The table gives calculated values of the minimum direct gaps for 9 crystals that contain silicon. The calculations were done in VASP with HSE03. The crystal structures used here had been relaxed beforehand with a different method, PBEsol. The mean atomic mass does not come from the calculations, since it is fixed by the chemical formula.

```
crystal      structure  mean atomic mass (u)  minimum direct gap (eV)
Si3C3N8            P-6                 16.60                      3.7
SiO2            P3_221                 20.03                      7.7
Si3GeO8             C2                 23.74                      6.4
SiGeO4             I-4                 27.45                      6.5
VCoNiSi3           R3m                 42.14                      1.2
TiNiSi    half-Heusler                 44.88                      1.6
Si3Ge2            R-3m                 45.90                      1.6
Si7Ge5            Pmm2                 46.65                      0.9
Si2Sn            I-4m2                 58.29                      0.7
```

The largest minimum direct gap is found for SiO2 and the smallest for Si2Sn, with values of 7.7 eV and 0.7 eV. When the crystals are compared, those with a larger minimum direct gap usually show a lower mean atomic mass, though there may be exceptions. SiGeO4 departs from this tendency: its minimum direct gap is larger than that of Si3C3N8 (6.5 eV against 3.7 eV), yet its mean atomic mass is higher (27.45 u against 16.60 u). A mean minimum direct gap of 6.9 eV is found for the 3 crystals that contain oxygen, while the other crystals have a mean of 1.6 eV.